The following 11 crystals that contain selenium are shown with band gaps. The calculations used PBEsol and were run in FLEUR. All calculations start from structures relaxed with r2SCAN. The mean atomic mass comes from the chemical formula, not from the calculations.

```
crystal     structure  mean atomic mass (u)  band gap (eV)
Ca2CdSe2F2      P-4m2                    56           1.83
AlGaTeSeS          Cc                    67           1.86
AlAgSe2         I-42d                    73           1.11
GaSe             Pnnm                    74           1.03
AlInSe2          Pmmn                    75           0.16
ZnCdSe2          P3m1                    84           0.59
Zn2TeSe         P-4m2                    84           0.86
GeSb2Se4        I-4m2                    90           0.00
Cd3TeSeS         Imm2                    96           0.39
Cd2TeSe         P-4m2                   108           0.34
Pb3TeSe2        P-3m1                   151           0.45
```

The band gap is largest for AlGaTeSeS (1.86 eV) and smallest for GeSb2Se4 (0.00 eV). A higher mean atomic mass goes with a smaller band gap in most cases here. This does not hold for Pb3TeSe2 and AlInSe2. Pb3TeSe2 has the higher mean atomic mass of the two, 151 u against 75 u. Its band gap of 0.45 eV is larger than the 0.16 eV of AlInSe2. Compare GaSe and AlInSe2. Their mean atomic mass is almost equal (74 u and 75 u), but their band gap is not (1.03 eV and 0.16 eV).